Each row of the table is one of 13 oxygen vacancies in crystals that contain oxygen, and the columns give the maximum shift of a host atom and defect formation energy. These values were obtained by calculation with PBEsol in VASP.

```
crystal     crystal structure                                                                            defect  max. shift of a host atom (Å)  defect formation energy (eV)
Ba3Ti2TaO9             P4/mmm                                         O vacancy (site 2 of 4), cell of 29 atoms                           0.09                          6.32
CuScO2                   R-3m                                                       O vacancy, cell of 27 atoms                           0.32                          5.37
ZrHf2TiO8                Cmmm                               O vacancy (next to 2 Hf and 1 Zr), cell of 23 atoms                           0.04                          6.80
MgZn5O6                  P3m1                                         O vacancy (site 1 of 6), cell of 35 atoms                           0.31                          3.85
MgZnO2                   Ima2                               O vacancy (next to 1 Mg and 3 Zn), cell of 31 atoms                           0.26                          4.33
La5YO9                     Cm                                         O vacancy (site 5 of 9), cell of 29 atoms                           0.11                          6.72
Sr3VMnO8                  R3m                                         O vacancy (site 3 of 4), cell of 25 atoms                           0.89                          4.56
GeSn3O8                  Immm                                         O vacancy (site 1 of 3), cell of 23 atoms                           0.56                          3.99
LaYTa2O8                   P2                                         O vacancy (site 2 of 4), cell of 23 atoms                           0.24                          6.65
Ba2LaTaO6                C2/m                                         O vacancy (4-fold site), cell of 29 atoms                           0.13                          6.50
Ta2O5                    Cmmm  O vacancy (site 1 of 3), −1% biaxial strain in the (001) plane, cell of 27 atoms                           0.25                          1.75
MgGeO3                    R32                               O vacancy (next to 2 Ge and 2 Mg), cell of 39 atoms                           0.19                          5.37
Zn5CdO6                    R3                                         O vacancy (site 3 of 4), cell of 23 atoms                           0.30                          3.99
```

Of all the crystals listed, the O vacancy in Sr3VMnO8 has the largest maximum shift of a host atom and the O vacancy in ZrHf2TiO8 the smallest maximum shift of a host atom, with 0.89 Å and 0.04 Å. Sort the rows by defect formation energy and the maximum shift of a host atom mostly drops as you go, so a higher defect formation energy usually means a smaller maximum shift of a host atom. Not every pair follows this rule. The O vacancy in Sr3VMnO8 has a higher defect formation energy than the O vacancy in Ta2O5 (4.56 eV against 1.75 eV), yet its maximum shift of a host atom is larger: 0.89 Å against 0.25 Å. All defects are taken as neutral. Their energies refer to atoms exchanged with the pure elements.